### Worked example: volumes per atom of crystals of space group P3m1

Here we look at 10 crystals of space group P3m1. Their volumes per atom, given in the table, come from calculations with PBEsol carried out in SIESTA. The mean atomic mass in the table is not a result of the calculations but follows directly from the formula.

| crystal | mean atomic mass (u) | volume per atom (Å³) |
|---|---|---|
| VWC | 82.26 | 11.54 |
| GaInP2 | 61.62 | 23.14 |
| Ga3InAs4 | 77.96 | 24.43 |
| Si2Ge | 42.93 | 21.24 |
| MgCd2Te3 | 105.32 | 34.24 |
| FeCuSe2 | 69.33 | 21.08 |
| Al4Ni5Cu3 | 49.34 | 11.53 |
| Al3SbP2 | 44.11 | 23.49 |
| NiCuSe2 | 70.05 | 19.31 |
| Al2GaAs2P | 50.75 | 22.27 |

If we compare the volume per atom with the mean atomic mass, no clear pattern emerges from these crystals.